Calculations with r2SCAN in the unnamed code supply the formation energy and volume per atom of the 11 crystals that contain vanadium gathered in the following table.

```
crystal          formation energy (eV/atom)  volume per atom (Å³)
ScTaVAlO8 (I-4)                       −2.98                  10.2
YV2InO8 (I-4)                         −2.75                  11.4
VWO4 (I-4m2)                          −2.25                  10.3
Ti3VCN3 (P4mm)                        −1.55                   9.4
LiVS2 (P-3m1)                         −1.38                  15.9
V3Al3N8 (P-6)                         −1.06                  12.4
V2C (CdI2 type)                       −0.60                  10.8
V2Mo2Si7Ge (Cm)                       −0.38                  13.2
VWC (I-4m2)                           −0.22                  11.8
V6SnSb (Pm-3)                         −0.20                  14.9
VW3 (Cmmm)                            −0.06                  15.3
```

With −0.06 eV/atom, VW3 has the highest formation energy in the table, and ScTaVAlO8 has the lowest, at −2.98 eV/atom. Where the volume per atom is larger, the formation energy is usually higher too. One exception is LiVS2: its volume per atom is larger than that of VWC (15.9 Å³ against 11.8 Å³), yet its formation energy, −1.38 eV/atom, is lower than that of VWC, −0.22 eV/atom.